# Lattice parameter a and elastic constant C13 of crystals of the CdI2 type that contain selenium

The table lists the lattice parameter a and elastic constant C13 of 7 crystals of the CdI2 type that contain selenium. All values were calculated with PBE+D3(BJ) in the unnamed plane-wave code.

| crystal | a (Å) | C13 (GPa) |
|---|---|---|
| GeSe2 | 3.5996 | 24 |
| NbSe2 | 3.4254 | 18 |
| SnSe2 | 3.8400 | 18 |
| TiSe2 | 3.4815 | 18 |
| TaSe2 | 3.4389 | 17 |
| VSe2 | 3.2938 | 15 |
| HfSe2 | 3.7174 | 9 |

SnSe2 has the largest lattice parameter a in the table, at 3.8400 Å. VSe2 has the smallest, at 3.2938 Å. In this set, the elastic constant C13 does not follow the lattice parameter a in any clear way. Along VSe2 3.2938 Å, NbSe2 3.4254 Å, TaSe2 3.4389 Å, only one element changes, each time to the next one down its group. The lattice parameter a grows with each step.